Data brief: density, formation energy, lattice parameter a and effective electron mass of crystals of space group F-43m

Each row is one of 8 crystals of space group F-43m. The columns give density, formation energy, lattice parameter a and effective electron mass. Every value was calculated with SCAN, using VASP.

| crystal | density (g/cm³) | formation energy (eV/atom) | a (Å) | electron mass (mₑ) |
|---|---|---|---|---|
| CaMgCo4S8 | 3.8 | -0.86 | 9.935 | 0.51 |
| Mg4SiPbO8 | 5.1 | -2.59 | 8.413 | 0.28 |
| Mg4SiSnO8 | 4.3 | -2.80 | 8.324 | 0.36 |
| Mg4SiGeO8 | 4.0 | -2.88 | 8.136 | 0.38 |
| ZnGa4CdO8 | 6.4 | -1.94 | 8.483 | 0.24 |
| BaSrHfTiO6 | 6.9 | -3.63 | 8.068 | 0.67 |
| BeWO4 | 3.6 | -2.50 | 7.809 | 2.81 |
| LaTiAlSnO6 | 6.3 | -3.07 | 7.686 | 1.51 |

The lattice parameter a and the effective electron mass tend to move in opposite directions. Crystals with a larger lattice parameter a mostly have a smaller effective electron mass. Compare CaMgCo4S8 with Mg4SiPbO8. The lattice parameter a of CaMgCo4S8 is larger, at 9.935 Å against 8.413 Å. The effective electron mass of CaMgCo4S8 is larger, at 0.51 mₑ against 0.28 mₑ. This breaks the trend. The 4 crystals that contain magnesium have a mean effective electron mass of 0.38 mₑ. The others average 1.31 mₑ.